The following table summarises mean nearest-neighbour distance and band gap for 8 crystals that contain magnesium. The values were computed in the unnamed code at the r2SCAN level.

```
crystal           mean nearest-neighbour distance (Å)  band gap (eV)
Mg5CdS6 (C2/m)                                   2.59           2.65
Mg4Si3SnN8 (R3m)                                 1.82           1.42
SrMg2ZnIn (I4mm)                                 2.90           0.00
Li4MgHg3 (Im-3m)                                 2.85           0.00
Mg3BeC2 (Pn-3m)                                  2.26           1.07
MgCd5Te6 (P3m1)                                  2.83           1.39
MgTiTlAg (F-43m)                                 2.92           0.00
LiMg (CsCl type)                                 2.97           0.00
```

On the whole, the band gap is smaller where the mean nearest-neighbour distance is larger, although the tendency is not strict. One departure from this is found for Mg5CdS6 compared with Mg4Si3SnN8. The mean nearest-neighbour distance is larger for Mg5CdS6 (2.59 Å against 1.82 Å), but the band gap is larger (2.65 eV against 1.42 eV). For Li4MgHg3 (2.85 Å) and MgCd5Te6 (2.83 Å), the mean nearest-neighbour distance is nearly the same, whereas the band gap is 0.00 eV for the former and 1.39 eV for the latter.